Gallium-doped crystals: substitution energy, change in volume per atom and distance to the site's neighbours

Substitution energy, change in volume per atom and distance to the site's neighbours were calculated for 10 gallium-doped crystals with PET-OMAD-S in UPET 0.3.1 and are collected below.

| crystal | crystal structure | defect | substitution energy (eV) | change in volume (%) | mean distance to neighbours (Å) |
|---|---|---|---|---|---|
| MgZnO2 | C2 | Ga-doped, cell of 36 atoms | -0.186 | 0.62 | 1.89 |
| LiInMo3O8 | P3m1 | Ga-doped, cell of 26 atoms | 1.667 | 0.34 | 1.99 |
| TiN | rock salt | Ga-doped, cell of 32 atoms | 4.184 | 0.24 | 2.08 |
| Si3Ge | R3m | Ga-doped, cell of 48 atoms | 0.302 | 0.08 | 2.37 |
| Si5Ge3 | Pmm2 | Ga-doped, cell of 32 atoms | 0.154 | 0.09 | 2.38 |
| AlNi | CsCl type | Ga-doped, cell of 32 atoms | 0.496 | 0.05 | 2.48 |
| Al8CuPt3 | Cmmm | Ga-doped, cell of 24 atoms | 0.406 | 0.07 | 2.55 |
| LuInAu2 | Heusler | Ga-doped, cell of 32 atoms | 0.169 | -0.79 | 2.88 |
| Mg3Au | P6_3/mmc | Ga-doped, cell of 32 atoms | 1.032 | 0.28 | 2.95 |
| LaHg | P4/mmm | Ga-doped, +3% biaxial strain in the (001) plane, cell of 32 atoms | -0.034 | -0.75 | 3.51 |

- The largest distance to the site's neighbours belongs to Ga-doped LaHg (3.51 Å) and the smallest to Ga-doped MgZnO2 (1.89 Å).
- Where the change in volume per atom is larger, the distance to the site's neighbours is mostly smaller.
- Ga-doped Mg3Au and Ga-doped Si3Ge go against the trend. Change in volume per atom: 0.28 % and 0.08 %. Distance to the site's neighbours: 2.95 Å and 2.37 Å, so the distance to the site's neighbours of Ga-doped Mg3Au is larger.